## Films that contain indium compared by electron affinity and surface energy

Below are the electron affinity and surface energy of 17 films that contain indium. Each value comes from an LDA calculation carried out in VASP 6.6.1.

```json
[
  {"crystal": "AlIn2As2P(010)", "crystal structure": "Cm", "film": "4.1 Å", "electron affinity (eV)": 3.90, "surface energy (J/m²)": 0.64},
  {"crystal": "In2SbP(11-20)", "crystal structure": "P3m1", "film": "4.3 Å", "electron affinity (eV)": 3.93, "surface energy (J/m²)": 0.45},
  {"crystal": "AlInAsP(11-20)", "crystal structure": "R3m", "film": "4.1 Å", "electron affinity (eV)": 3.97, "surface energy (J/m²)": 0.70},
  {"crystal": "GaInSb2(100)", "crystal structure": "Pmn2_1", "film": "8.8 Å", "electron affinity (eV)": 4.06, "surface energy (J/m²)": 0.49},
  {"crystal": "InSb(10-10)", "crystal structure": "wurtzite", "film": "7.9 Å", "electron affinity (eV)": 4.13, "surface energy (J/m²)": 0.44},
  {"crystal": "AlIn3As4(010)", "crystal structure": "Cm", "film": "8.4 Å", "electron affinity (eV)": 4.17, "surface energy (J/m²)": 0.67},
  {"crystal": "Al5InSb6(10-10)", "crystal structure": "P31m", "film": "13.1 Å", "electron affinity (eV)": 4.22, "surface energy (J/m²)": 0.63},
  {"crystal": "GaInO3(0001)", "crystal structure": "R-3", "film": "4.7 Å", "electron affinity (eV)": 4.25, "surface energy (J/m²)": 1.48},
  {"crystal": "Al2InBSb4(11-20)", "crystal structure": "R3m", "film": "8.4 Å", "electron affinity (eV)": 4.35, "surface energy (J/m²)": 0.48},
  {"crystal": "Ga2In2As3P(11-20)", "crystal structure": "R3m", "film": "10.2 Å", "electron affinity (eV)": 4.42, "surface energy (J/m²)": 0.65},
  {"crystal": "MgGaInO4(11-20)", "crystal structure": "R3m", "film": "8.3 Å", "electron affinity (eV)": 4.43, "surface energy (J/m²)": 1.43},
  {"crystal": "In4As3N(11-20)", "crystal structure": "R3m", "film": "8.1 Å", "electron affinity (eV)": 4.64, "surface energy (J/m²)": 0.44},
  {"crystal": "GaIn3Te4(100)", "crystal structure": "I-42m", "film": "4.1 Å", "electron affinity (eV)": 4.68, "surface energy (J/m²)": 0.33},
  {"crystal": "GaInAsN(11-20)", "crystal structure": "R3m", "film": "5.4 Å", "electron affinity (eV)": 4.77, "surface energy (J/m²)": 0.35},
  {"crystal": "InGaZnO4(11-20)", "crystal structure": "R3m", "film": "4.9 Å", "electron affinity (eV)": 4.93, "surface energy (J/m²)": 1.44},
  {"crystal": "Ga2InSbAs2(11-20)", "crystal structure": "P3m1", "film": "6.3 Å", "electron affinity (eV)": 4.94, "surface energy (J/m²)": 0.68},
  {"crystal": "GaIn2P3(100)", "crystal structure": "Imm2", "film": "6.0 Å", "electron affinity (eV)": 5.01, "surface energy (J/m²)": 0.87}
]
```

For these crystals, there is no evident connection between the surface energy and the electron affinity. The mean surface energy is 1.45 J/m² for the 3 crystals that contain oxygen and 0.56 J/m² for those that do not.